Calculations with PET-MAD-S 1.6 in UPET gave the mean nearest-neighbour distance and surface energy listed here for 15 films that contain indium.

| crystal | crystal structure | film | mean nearest-neighbour distance (Å) | surface energy (J/m²) |
|---|---|---|---|---|
| GaInN2(100) | Pmn2_1 | 6.7 Å | 1.9353 | 1.5 |
| Sc4InN5(100) | C2/m | 9.2 Å | 2.0878 | 3.5 |
| YSc2In2N5(010) | Imm2 | 6.9 Å | 2.2669 | 1.1 |
| Al3In2As2P3(11-20) | R3m | 6.1 Å | 2.3926 | 0.8 |
| GaInAsP(11-20) | P3m1 | 8.3 Å | 2.4112 | 0.6 |
| In4AsP3(11-20) | P3m1 | 4.2 Å | 2.5042 | 0.5 |
| InP(10-10) | wurtzite | 10.9 Å | 2.5113 | 0.6 |
| TaInS2(11-20) | P-6m2 | 6.7 Å | 2.5136 | 1.1 |
| GaInSbAs(11-20) | R3m | 6.6 Å | 2.5336 | 0.6 |
| GaIn2As3(100) | I-4m2 | 8.3 Å | 2.5397 | 0.6 |
| KInS2(11-20) | R-3m | 7.8 Å | 2.6742 | 0.3 |
| In2SbAs(11-20) | R3m | 8.9 Å | 2.6760 | 0.5 |
| InAlSb2(11-20) | R3m | 9.1 Å | 2.6950 | 0.5 |
| InAu2Bi(11-20) | P-6m2 | 4.4 Å | 2.7843 | 0.6 |
| InAuSn(110) | I4mm | 9.3 Å | 2.8116 | 0.4 |

InAuSn(110) has the largest mean nearest-neighbour distance, 2.8116 Å, while GaInN2(100) has the smallest, 1.9353 Å. Where the surface energy is higher, the mean nearest-neighbour distance is mostly smaller. GaIn2As3(100) and In4AsP3(11-20) go against this tendency. The surface energy of GaIn2As3(100) is higher (0.6 J/m² against 0.5 J/m²), yet its mean nearest-neighbour distance is larger: 2.5397 Å against 2.5042 Å. TaInS2(11-20) compared with GaInAsP(11-20) gives a second exception. Its surface energy is higher (1.1 J/m² against 0.6 J/m²), and its mean nearest-neighbour distance is nevertheless larger (2.5136 Å against 2.4112 Å).